Set: 16 crystals of space group Pm. Quantities: Debye temperature and estimated Vickers hardness. Source: PET-MAD-S 1.6 calculations in UPET.

```
crystal	elastic Debye temperature (K)	estimated Vickers hardness (GPa)
GaIn2Sb2As	220.5	3.64
In8Sb3P5	240.0	3.82
Al2GaIn5Sb2As6	252.8	4.18
Al2In8Sb3AsP6	259.6	4.05
Al5InSb5As	262.8	3.97
Al3GaSb4	268.1	4.24
Al5Ga2InSb2As6	314.1	5.22
GaIn3P4	315.0	5.25
GaInAsN	320.7	5.99
AlGa5As3PN2	404.3	7.83
AlGa5As3N3	421.8	8.56
Ge2SnN4	450.9	8.82
Al2GaIn2B3P8	514.8	9.23
Al2Ga2P3N	531.1	9.38
Si2SnN4	606.9	12.07
Si3Ge2SnN8	631.8	13.09
```

The estimated Vickers hardness spans from 3.64 GPa for GaIn2Sb2As to 13.09 GPa for Si3Ge2SnN8. A higher estimated Vickers hardness usually goes with a higher Debye temperature in this table. Compare Al2GaIn5Sb2As6 and Al5InSb5As. Al2GaIn5Sb2As6 has the higher estimated Vickers hardness, 4.18 GPa against 3.97 GPa. Its Debye temperature, 252.8 K, is still lower than the 262.8 K of Al5InSb5As. Mean estimated Vickers hardness: 11.33 GPa for the 3 crystals that contain tin, 5.80 GPa for the others.